### The minimum direct gap, ionisation energy and electron affinity of films with (11-20) faces that contain selenium

What follows is a table of 11 films with (11-20) faces that contain selenium with their minimum direct gap, ionisation energy and electron affinity, each value calculated with LAK in VASP 6.6.1. The geometries come from an earlier relaxation with PBEsol, not from these calculations.

```
crystal            crystal structure                    film  minimum direct gap (eV)  ionisation energy (eV)  electron affinity (eV)
CdHgTeSe(11-20)                    –  9 Å, Se at the surface                     1.06                     5.5                     4.5
Pb2TeSe(11-20)                  R-3m                   4.4 Å                     1.64                     4.8                     3.3
Pb3SeS2(11-20)                 P-3m1                   8.4 Å                     1.71                     4.8                     3.1
CdPbTeSe(11-20)                 P3m1                   6.9 Å                     2.13                     5.1                     3.2
Pb2SeS(11-20)                   R-3m                   4.2 Å                     2.14                     4.9                     3.0
YHSe(11-20)                    P-6m2                   7.6 Å                     2.17                     5.3                     3.1
Cd5Te2SeS2(11-20)                R3m                   4.3 Å                     2.41                     5.9                     3.5
Cd2SeS(11-20)                   P3m1                   6.3 Å                     2.44                     6.3                     3.8
ZnCdTeSe(11-20)                 P3m1                   4.3 Å                     2.83                     5.9                     3.1
MgCdSeS(11-20)                   R3m                   8.3 Å                     2.94                     6.6                     3.6
Mg2TeSe(11-20)                     –  9 Å, Se at the surface                     3.50                     6.4                     2.9
```

The ionisation energy follows the minimum direct gap fairly well, in the sense that crystals whose minimum direct gap is larger mostly have a higher ionisation energy too. An example that does not follow the pattern is Pb2SeS(11-20), whose minimum direct gap of 2.14 eV exceeds the 1.06 eV of CdHgTeSe(11-20), while the ionisation energy of Pb2SeS(11-20) (4.9 eV) is lower than that of CdHgTeSe(11-20) (5.5 eV). If you separate out the 4 crystals that contain lead, their mean ionisation energy is 4.9 eV, against 6.0 eV for the remaining ones.